Listed below are the densities of states near the Fermi level of 17 crystals of two elements, as calculated using revTPSS and the VASP code. The crystal structures had previously been relaxed with r2SCAN. Only the mean atomic mass is taken directly from the formula rather than from the calculations.

```
crystal	structure	DOS within 0.2 eV of the Fermi level (states/eV per atom)	mean atomic mass (u)
Ni3Te4	C2/m	0.582	98.07
Ag4Pt	Im-3m	0.258	125.31
V3B4	Immm	0.403	28.01
ZrCu	Cm	0.971	77.39
Si3Pb	P2/m	0.103	72.86
TaPt3	Pmmn	0.552	191.55
Zr3N2	R-3c	0.444	60.34
PtSi	Pnma	0.231	111.58
W4N3	I4/mmm	0.717	111.05
CaSn	Cmcm	0.491	79.39
CaAg	Cmcm	0.591	73.97
Nb3Al	Pm-3n	1.552	76.43
CdTe	rock salt	0.391	120.00
Ti3Sb	Pm-3n	1.664	66.34
AgW3	Cu3Au type	0.554	164.85
Pd2Ge	P6_3/mmc	0.522	95.16
TiGe2	Fddd	0.359	64.38
```

Of all entries, Ti3Sb shows the highest density of states near the Fermi level, 1.664 states/eV per atom, and Si3Pb the lowest, 0.103 states/eV per atom. Within this set, the density of states near the Fermi level does not vary in any consistent way with the mean atomic mass.